Using UPET 0.3.1 at the PET-OMat-S+D3(BJ) level, the density, mean nearest-neighbour distance, Debye temperature and bulk modulus were worked out for 12 crystals that contain gallium, as the table shows.

```
crystal        structure  density (g/cm³)  mean nearest-neighbour distance (Å)  elastic Debye temperature (K)  bulk modulus (GPa)
ScAl2Ga2N5           P-1             5.46                               2.0418                          810.2                 220
Sr2CaGa3Si3H3         R3             4.03                               2.0890                          431.2                  57
Sc3GaIn2N6            C2             6.25                               2.2095                          620.3                 191
GaInS3                Cc             3.94                               2.2990                          251.8                  31
GaIn3S6               P1             4.07                               2.3552                          236.7                  30
AlGa4AsP4             Cm             4.05                               2.3657                          413.1                  80
AlGaInP3              Cm             3.85                               2.3866                          385.4                  77
ZnGa4CdSe8            C2             5.24                               2.4497                          238.7                  40
Al5Ga3Sb7As           P1             4.67                               2.6026                          274.2                  54
AlGa4Sb5             R3m             5.26                               2.6547                          255.8                  49
AlGaInSb3             Pm             5.17                               2.6858                          227.3                  48
GaInSb2           Pmc2_1             5.58                               2.7004                          208.2                  44
```

At one end of the range was ScAl2Ga2N5, with a Debye temperature of 810.2 K. At the other was GaInSb2, with 208.2 K. Crystals with a higher bulk modulus mostly had a higher Debye temperature as well. A counterexample came from AlGaInSb3 and GaInS3: with 48 GPa the bulk modulus of AlGaInSb3 was higher than the 31 GPa of GaInS3, but its Debye temperature of 227.3 K was lower than 251.8 K. Averaged over the 4 crystals that contain antimony, the Debye temperature came to 241.4 K. For the others it was 423.4 K.